**Results for crystals that contain sulfur: mean nearest-neighbour distance and formation energy**

The table gives mean nearest-neighbour distance and formation energy for 16 crystals that contain sulfur, calculated with PBEsol+D3(BJ)-ATM in the unnamed plane-wave code.

```
crystal,structure,mean nearest-neighbour distance (Å),formation energy (eV/atom)
ReMoS4,P-6m2,2.382,-0.78
ReMo3S8,P-6m2,2.382,-0.93
TiReS4,P-6m2,2.383,-0.92
TaS2,rutile,2.395,-1.05
NbMo3S8,P-6m2,2.398,-1.11
AlGaIn2S6,P-6m2,2.410,-0.75
GaInS2,P-6m2,2.414,-0.64
WSeS,R3m,2.433,-0.81
TaS2,Pa-3,2.446,-0.80
VPtSe3S,P3m1,2.446,-0.55
TaS2,P6_3/mmc,2.447,-1.23
WMoSe2S2,P-6m2,2.448,-0.86
TiPtSe3S,P3m1,2.472,-0.81
Hf3SnS8,P2,2.484,-1.31
Hf4Se3S5,Cm,2.542,-1.55
TaS2,fluorite,2.562,-0.71
```

Of the crystals listed, VPtSe3S has the highest formation energy (-0.55 eV/atom). The lowest belongs to Hf4Se3S5 (-1.55 eV/atom). There is no clear relation between the formation energy and the mean nearest-neighbour distance in this table.